### Outward shift of the neighbours and defect formation energy across point defects in crystals that contain selenium

Let me start with what is in the table: 10 point defects in crystals that contain selenium and their outward shift of the neighbours and defect formation energy, each value from an unnamed-code calculation with PBEsol.

```
crystal,crystal structure,defect,mean outward shift of neighbours (Å),defect formation energy (eV)
Mo4Te4SeS3,–,"Mo vacancy (next to 3 S and 3 Te), sheet, cell of 35 atoms",0.0,4.95
Zn2SeS,R3m,"S vacancy, cell of 27 atoms",-0.2,3.74
Zn2TeSe,P-4m2,"Zn-on-Te antisite, cell of 32 atoms",-0.2,2.75
Ge2SeS,–,"Ge-on-S antisite, sheet, cell of 36 atoms",-0.2,2.34
Cd2SeS,P4/mmm,"Cd vacancy (next to 2 S and 4 Se), cell of 31 atoms",0.1,2.11
Mg2Cd2Te3Se,Pmmm,"Se vacancy, cell of 31 atoms",0.2,2.23
Sb4Te3Se3,C2/m,"Se-on-Te antisite (6-fold site), cell of 30 atoms",-0.1,-0.32
Cd3Te2Se,C2,"Se-on-Te antisite, cell of 24 atoms",-0.1,-0.32
Zr4HfSe10,R-3m,"Se vacancy (site 2 of 5), cell of 44 atoms",0.0,0.70
Cu3SbSe4,I-42m,"Cu-on-Sb antisite, cell of 32 atoms",-0.2,0.40
```

Sorting these crystals by outward shift of the neighbours tells us nothing clear about their defect formation energy. On average, the 4 crystals that contain sulfur come to a defect formation energy of 3.29 eV, while the remaining crystals average 0.91 eV.